For 15 crystals of two elements, the table shows the minimum direct gaps. These were obtained from PBEsol calculations in FLEUR MaX-R8.1. The mean atomic mass follows directly from the formula. No calculation is needed for it.

| crystal | structure | mean atomic mass (u) | minimum direct gap (eV) |
|---|---|---|---|
| SiSn | P6_3/mmc | 73 | 0.266 |
| OsAs2 | Pnnm | 113 | 0.931 |
| Cu2S | Pn-3m | 53 | 1.341 |
| Au2Se | Pn-3m | 158 | 1.754 |
| TiO2 | fluorite | 27 | 1.814 |
| Hf3N4 | I-43d | 84 | 1.842 |
| AlAs | zinc blende | 51 | 1.878 |
| BaSe | rock salt | 108 | 2.030 |
| MgTe | P6_3mc | 76 | 2.360 |
| AgI | rock salt | 117 | 2.472 |
| BSb | zinc blende | 66 | 2.681 |
| CdF2 | fluorite | 50 | 3.432 |
| ZnF2 | rutile | 34 | 3.467 |
| CsCl | P6_3/mmc | 84 | 4.577 |
| HfO2 | P4_2/nmc | 70 | 4.667 |

The data give no clear trend between the mean atomic mass and the minimum direct gap. The minimum direct gap of HfO2 is 4.667 eV, the largest in the table. The minimum direct gap of SiSn is 0.266 eV, the smallest.